## Results for films that contain silicon: surface energy and work function

Using ABINIT at the PBEsol level, the surface energy and work function were computed for 11 films that contain silicon, and the table below reports them.

```
crystal,crystal structure,film,surface energy (J/m²),work function (eV)
WSiC2(11-20),P6_3mc,7.7 Å,2.16,4.764
SiC(10-10),NiAs type,12.4 Å,3.32,5.997
ZrTiSi2(100),Pmn2_1,5.5 Å,2.07,3.933
TiSi(100),Cmmm,7.2 Å,1.72,3.968
TiSi2(100),Fddd,3.6 Å,2.20,3.950
TiPtSi(010),Pnma,7.6 Å,2.55,4.737
WSi2(001),I4/mmm,15.6 Å,2.82,4.530
CaSi2(11-20),R-3m,3.8 Å,0.95,3.639
ZrSiC2(11-20),R3m,4.9 Å,1.75,3.658
BaSi2(11-20),P-3m1,8.1 Å,0.59,3.184
W2MoSi6(001),C222,6.6 Å,2.33,4.349
```

For most pairs of crystals in the table, the one whose work function is larger also has the higher surface energy. The tendency does not hold for WSiC2(11-20) and WSi2(001). Here the crystal with the larger work function is WSiC2(11-20) (4.764 eV against 4.530 eV), but the surface energy of WSiC2(11-20) (2.16 J/m²) is lower than that of WSi2(001) (2.82 J/m²). For the 3 entries that contain carbon, the work function averages 4.806 eV, compared with 4.036 eV for all other entries.